Calculations with PBE in VASP gave the volume per atom, band gap and formation energy of 13 crystals that contain oxygen. These values are collected in the table.

```json
[
  {"crystal": "BaSrHf2O6 (Amm2)", "volume per atom (Å³)": 14.5, "band gap (eV)": 3.63, "formation energy (eV/atom)": -3.3787},
  {"crystal": "SmTiSO2 (P4/mmm)", "volume per atom (Å³)": 15.2, "band gap (eV)": 0.00, "formation energy (eV/atom)": -2.5048},
  {"crystal": "K2TiWO6 (R3m)", "volume per atom (Å³)": 12.7, "band gap (eV)": 2.16, "formation energy (eV/atom)": -2.4158},
  {"crystal": "Ca2TaSnO6 (P4/mmm)", "volume per atom (Å³)": 13.7, "band gap (eV)": 0.00, "formation energy (eV/atom)": -2.4078},
  {"crystal": "Sr2NiWO6 (I4/m)", "volume per atom (Å³)": 12.6, "band gap (eV)": 1.01, "formation energy (eV/atom)": -2.3247},
  {"crystal": "LuTiSeO6 (P312)", "volume per atom (Å³)": 11.9, "band gap (eV)": 0.00, "formation energy (eV/atom)": -2.2121},
  {"crystal": "GaPO4 (C222_1)", "volume per atom (Å³)": 15.0, "band gap (eV)": 4.41, "formation energy (eV/atom)": -2.1284},
  {"crystal": "CeAsO (P4/nmm)", "volume per atom (Å³)": 17.5, "band gap (eV)": 0.00, "formation energy (eV/atom)": -2.1194},
  {"crystal": "ScVPb2O6 (P4/mmm)", "volume per atom (Å³)": 13.0, "band gap (eV)": 0.00, "formation energy (eV/atom)": -2.0561},
  {"crystal": "TaSbO5 (P2/m)", "volume per atom (Å³)": 14.1, "band gap (eV)": 0.45, "formation energy (eV/atom)": -2.0075},
  {"crystal": "CaGeSn2O6 (P4/mmm)", "volume per atom (Å³)": 13.4, "band gap (eV)": 1.55, "formation energy (eV/atom)": -1.5278},
  {"crystal": "Cd2Sn3O8 (C2/m)", "volume per atom (Å³)": 14.3, "band gap (eV)": 1.07, "formation energy (eV/atom)": -1.4579},
  {"crystal": "CoSbO3 (R3)", "volume per atom (Å³)": 12.1, "band gap (eV)": 0.00, "formation energy (eV/atom)": -1.0109}
]
```

The table shows no clear relation between the band gap and the volume per atom.